## Crystals that contain rhodium: heat capacity at 300 K and shear modulus

VASP was used with PBEsol to calculate heat capacity at 300 K and shear modulus. The calculations cover 14 crystals that contain rhodium. The table below gives the results. The mean atomic mass is not a calculated result. It follows directly from the chemical formula.

```
crystal	isobaric heat capacity at 300 K (J/(K·mol of atoms))	mean atomic mass (u)	shear modulus (GPa)
Al4Rh3Ir (Im-3m)	22.73	76.11	104
Sc3Au2Rh (P-3m1)	24.78	105.29	37
Mg2AuRh (P4/mmm)	23.77	87.12	55
Rh3Ir (Cu3Au type)	24.71	125.24	192
BeRh (CsCl type)	21.18	55.96	114
V3Rh (Pm-3n)	23.59	63.93	114
VRh (P4/mmm)	24.55	76.93	108
TaRh (P4/mmm)	24.83	141.93	95
GaRh (P2_13)	23.91	86.32	75
RhIr3 (Cu3Au type)	24.80	169.89	225
Sc3AuRh2 (P-3m1)	24.62	89.61	41
Al4NiRh3 (Im-3m)	23.01	59.42	49
BeAl2Rh3 (P-3m1)	22.14	61.95	120
SrRh2Ge2 (I4/mmm)	24.08	87.74	62
```

The heat capacity at 300 K is highest for TaRh (24.83 J/(K·mol of atoms)) and lowest for BeRh (21.18 J/(K·mol of atoms)). The mean atomic mass and the heat capacity at 300 K mostly rise together. Where the mean atomic mass is higher, the heat capacity at 300 K is usually higher too.

The tendency does not hold for every pair. For Mg2AuRh, the mean atomic mass is higher than for VRh (87.12 u and 76.93 u), but the heat capacity at 300 K is lower (23.77 J/(K·mol of atoms) and 24.55 J/(K·mol of atoms)). Consider the 3 crystals that contain aluminium. Their heat capacity at 300 K averages 22.63 J/(K·mol of atoms). The remaining crystals average 24.07 J/(K·mol of atoms).